### Table of lattice parameter c and volume per atom for crystals of the NiAs type

AM05 calculations in SIESTA 5.4.2 gave the lattice parameter c and volume per atom listed here for 8 crystals of the NiAs type.

\begin{tabular}{lrr}
\hline
crystal & c (Å) & volume per atom (Å³) \\
\hline
AlN & 4.87 & 8.5 \\
TiTe & 7.26 & 20.9 \\
MgTe & 6.86 & 26.4 \\
PtSb & 5.45 & 20.9 \\
PbS & 7.32 & 26.7 \\
MnTe & 6.23 & 21.9 \\
PbTe & 7.94 & 34.7 \\
PbSe & 7.54 & 29.6 \\
\hline
\end{tabular}

Of the crystals listed, PbTe had the largest lattice parameter c, 7.94 Å, and AlN the smallest lattice parameter c, 4.87 Å. On the whole, a larger volume per atom went with a larger lattice parameter c in this table. The comparison of MnTe with TiTe ran the other way. With 21.9 Å³ against 20.9 Å³, MnTe had the larger volume per atom, yet its lattice parameter c of 6.23 Å was smaller than the 7.26 Å of TiTe. Going down the group in PbS 7.32 Å, PbSe 7.54 Å, PbTe 7.94 Å, the lattice parameter c increased at every step.